For 20 films that contain germanium, the surface energy, density of states near the Fermi level and work function were computed with PBEsol in GPAW 26.7.0. The table shows them.

| crystal | crystal structure | film | surface energy (J/m²) | DOS within 0.2 eV of the Fermi level (states/eV per atom) | work function (eV) |
|---|---|---|---|---|---|
| W3Si4Ge2(100) | C2/m | 11.9 Å | 2.696 | 0.351 | 4.8 |
| IrRuGe2(010) | Pmn2_1 | 17.6 Å | 2.431 | 0.488 | 4.8 |
| NiGe(100) | Pnma | 10.6 Å | 2.037 | 0.448 | 4.7 |
| Ti2SiGe(100) | Pmn2_1 | 7.3 Å | 1.929 | 0.722 | 4.0 |
| Co4SiGe3(010) | Cm | 7.3 Å | 1.925 | 0.856 | 4.8 |
| NiPtGe2(010) | Pmc2_1 | 6.0 Å | 1.888 | 0.631 | 4.8 |
| Si3GeC2(100) | Imm2 | 4.8 Å | 1.824 | 0.497 | 5.2 |
| TiMoSi3Ge(100) | C2 | 4.1 Å | 1.800 | 0.508 | 4.7 |
| TiGe2(100) | Fddd | 5.0 Å | 1.654 | 0.702 | 4.0 |
| MnFeGe4(100) | I422 | 5.8 Å | 1.516 | 0.629 | 4.4 |
| Si4GeC(010) | Imm2 | 5.5 Å | 1.395 | 0.324 | 4.8 |
| ScGe(001) | Cmcm | 11.2 Å | 1.386 | 0.547 | 3.7 |
| ZrGeSb(101) | P4/nmm | 13.8 Å | 1.360 | 0.360 | 4.6 |
| SiGe2C(100) | Pmn2_1 | 6.2 Å | 1.350 | 0.213 | 4.4 |
| BaCo2Ge2(100) | I4/mmm | 5.9 Å | 1.234 | 0.822 | 3.4 |
| PtGe2(001) | Pnnm | 4.4 Å | 1.191 | 0.476 | 4.8 |
| Pt2SiGe(010) | P2_1/m | 3.7 Å | 1.156 | 0.593 | 4.9 |
| YAl2Ge2(11-20) | P-3m1 | 6.4 Å | 1.048 | 0.318 | 4.0 |
| CoNiRuGe6(110) | Imm2 | 9.8 Å | 1.028 | 0.611 | 4.8 |
| CaZn2Ge2(100) | P4/nmm | 4.2 Å | 0.832 | 0.388 | 4.0 |

Across these crystals, the density of states near the Fermi level says little about the surface energy. The 3 crystals that contain cobalt have a mean density of states near the Fermi level of 0.763 states/eV per atom. For the others the mean is 0.482 states/eV per atom. The density of states near the Fermi level is highest for Co4SiGe3(010) (0.856 states/eV per atom) and lowest for SiGe2C(100) (0.213 states/eV per atom).